### Calculated values for point defects in crystals that contain gallium, change in volume per atom and distance to the site's neighbours

The following table gives calculated change in volume per atom and distance to the site's neighbours for 12 point defects in crystals that contain gallium. The calculations used PBEsol and were carried out in VASP.

<table>
<tr><th>crystal</th><th>crystal structure</th><th>defect</th><th>change in volume (%)</th><th>mean distance to neighbours (Å)</th></tr>
<tr><td>Al3Ga4As7</td><td>R3m</td><td>Sn-doped, cell of 42 atoms</td><td>1.164</td><td>2.57</td></tr>
<tr><td>Ga3InCu4O8</td><td>P2/m</td><td>Sn-doped, cell of 32 atoms</td><td>3.907</td><td>2.12</td></tr>
<tr><td>GaP</td><td>wurtzite</td><td>C-doped, cell of 36 atoms</td><td>−2.712</td><td>2.02</td></tr>
<tr><td>MnGaNi</td><td>P6_3/mmc</td><td>Cr-doped, cell of 36 atoms</td><td>0.039</td><td>2.65</td></tr>
<tr><td>Ga3InN4</td><td>P3m1</td><td>8.33% Ge</td><td>0.821</td><td>1.93</td></tr>
<tr><td>GaInP2</td><td>P3m1</td><td>Hg-doped, cell of 36 atoms</td><td>0.818</td><td>2.53</td></tr>
<tr><td>AlGaSbAs</td><td>P3m1</td><td>Ti-doped, cell of 36 atoms</td><td>0.270</td><td>2.60</td></tr>
<tr><td>GaInSbP</td><td>Pm</td><td>Cd-doped, cell of 32 atoms</td><td>−0.885</td><td>2.67</td></tr>
<tr><td>GaAlN2</td><td>Cm</td><td>25% Si</td><td>−0.671</td><td>1.79</td></tr>
<tr><td>LiGaS2</td><td>P-3m1</td><td>Cl-doped, cell of 36 atoms</td><td>1.142</td><td>2.66</td></tr>
<tr><td>GaBO3</td><td>R-3c</td><td>Cd-doped, cell of 40 atoms</td><td>3.856</td><td>2.21</td></tr>
<tr><td>GaIn3O6</td><td>R3</td><td>Zr-doped, cell of 40 atoms</td><td>1.031</td><td>2.13</td></tr>
</table>

Comparing the distance to the site's neighbours column with the change in volume per atom column, we find no clear pattern between the two.